# Crystals that contain copper: band gaps

The table lists the band gaps of 7 crystals that contain copper, as calculated with r2SCAN in GPAW. Relaxation of the crystal structures had been carried out with PBEsol in advance. Values of the mean atomic mass derive from the formula rather than from the calculations.

| crystal | structure | mean atomic mass (u) | band gap (eV) |
|---|---|---|---|
| Cu3Ru | Cu3Au type | 72.9 | 0.00 |
| ZrCu2P2 | P-3m1 | 56.1 | 0.00 |
| Fe6CuSn4 | R-3m | 79.4 | 0.00 |
| Cu2O | Pn-3m | 47.7 | 0.82 |
| RbTiCuN2 | P-4m2 | 45.0 | 1.08 |
| NbCu3S4 | P-43m | 51.5 | 1.83 |
| CuScO2 | R-3m | 35.1 | 2.48 |

A tendency is seen for the band gap to be smaller in crystals whose mean atomic mass is higher. An exception is NbCu3S4: its mean atomic mass is higher than that of Cu2O (51.5 u against 47.7 u), yet its band gap is larger (1.83 eV against 0.82 eV).